Crystals that contain oxygen: volume per atom and band gap

Listed below are the volume per atom and band gap of 16 crystals that contain oxygen. The numbers come from calculations with HISS as the method and the unnamed code as the code.

| crystal | volume per atom (Å³) | band gap (eV) |
|---|---|---|
| WO2 (rutile) | 10.76 | 0.0 |
| NiAgO2 (R-3m) | 11.40 | 0.0 |
| KLiNb2O6 (R3) | 12.43 | 4.8 |
| LaSbO3 (R3m) | 20.72 | 5.3 |
| CaGeO3 (cubic perovskite) | 10.21 | 4.1 |
| LaAgO2 (P6_3/mmc) | 19.35 | 4.7 |
| KNbO3 (R3m) | 12.71 | 4.5 |
| TiZnO3 (R3c) | 10.06 | 5.4 |
| Hf4C3O (Cmmm) | 12.22 | 0.0 |
| IrO2 (rutile) | 10.32 | 0.0 |
| WO3 (P4/ncc) | 13.51 | 2.7 |
| Cd2SeO (P-4m2) | 21.06 | 1.3 |
| Sc2TaN3O (Immm) | 12.42 | 1.5 |
| Zn2SeO (P-4m2) | 16.33 | 2.1 |
| Mg2Sc6O (Fm-3m) | 21.02 | 0.0 |
| VSnO4 (Cmmm) | 10.63 | 4.0 |

The largest volume per atom in this set belongs to Cd2SeO (21.06 Å³) and the smallest to TiZnO3 (10.06 Å³). Sorting by volume per atom does not put the band gap values into any recognisable order. WO2 and VSnO4 sit almost level in volume per atom (10.76 Å³ and 10.63 Å³), while their band gap values, 0.0 eV and 4.0 eV, are well apart.